For this exercise I calculated the minimum direct gaps of 13 crystals that contain aluminium with DD-r2SCANH, running the unnamed code, and collected the results in the table below. Before these calculations, I relaxed the crystal structures with a different method, r2SCAN. I did not calculate the mean atomic mass. It comes directly from the chemical formula.

| crystal | structure | minimum direct gap (eV) | mean atomic mass (u) |
|---|---|---|---|
| Al2Ga3N5 | R3m | 4.42 | 33.32 |
| AlGa4N5 | I-4m2 | 4.00 | 37.59 |
| AlGa4N5 | R3m | 3.91 | 37.59 |
| Al2Ga3P5 | R3m | 2.96 | 41.80 |
| AlGa4P5 | I-4m2 | 2.39 | 46.07 |
| AlGa2InP4 | Amm2 | 2.28 | 50.64 |
| Al2In3P5 | R3m | 2.26 | 55.33 |
| Al2Ga3As5 | R3m | 1.78 | 63.77 |
| Al2In3N5 | R3m | 1.55 | 46.85 |
| Al2Ga3Sb5 | R3m | 0.95 | 87.19 |
| AlGa4Sb5 | I-4m2 | 0.91 | 91.47 |
| AlGa4Sb5 | R3m | 0.82 | 91.47 |
| AlGa2InSb4 | Amm2 | 0.71 | 96.04 |

In most cases, the crystals whose minimum direct gap is larger are those whose mean atomic mass is lower. Not every pair fits. The mean atomic mass of Al2In3P5 is higher than that of Al2In3N5 (55.33 u against 46.85 u), although the minimum direct gap of Al2In3P5 is larger (2.26 eV against 1.55 eV). The minimum direct gap ranges from 0.71 eV for AlGa2InSb4 up to 4.42 eV for Al2Ga3N5.